The following table contains the work function and density of states near the Fermi level of 15 films with (11-20) faces. All values are calculated, using LDA in CP2K. All calculations start from geometries relaxed with PBE.

```
crystal         crystal structure    film  work function (eV)  DOS within 0.2 eV of the Fermi level (states/eV per atom)
GaInP2(11-20)                R-3m   3.8 Å                 5.1                                                       0.23
Si5Pb3(11-20)                 R3m  10.7 Å                 4.7                                                       0.31
VB2(11-20)                 P6/mmm   7.5 Å                 5.6                                                       0.36
Ti4CN3(11-20)                R-3m   7.5 Å                 3.7                                                       0.40
VSiC2(11-20)                 P3m1   4.7 Å                 4.9                                                       0.40
CaSi2(11-20)            CdI2 type   3.9 Å                 4.4                                                       0.43
In3NiAg(11-20)               P3m1   9.3 Å                 4.5                                                       0.47
Ti2PN(11-20)                 R-3m   4.8 Å                 4.5                                                       0.53
CrSb(11-20)             NiAs type   8.0 Å                 4.8                                                       0.56
MoN(11-20)               P6_3/mmc   7.1 Å                 4.7                                                       0.61
VMoN2(11-20)                P-6m2   5.6 Å                 4.8                                                       0.71
TiMoC(11-20)                 P3m1   4.5 Å                 3.8                                                       0.87
Ni2SeS(11-20)               P-6m2   3.6 Å                 5.0                                                       1.01
Sc2Al(11-20)             P6_3/mmc   9.8 Å                 3.9                                                       1.27
Fe2TeSe(11-20)              P-6m2   4.0 Å                 5.1                                                       1.64
```

The density of states near the Fermi level and the work function do not appear to be related in any clear way here.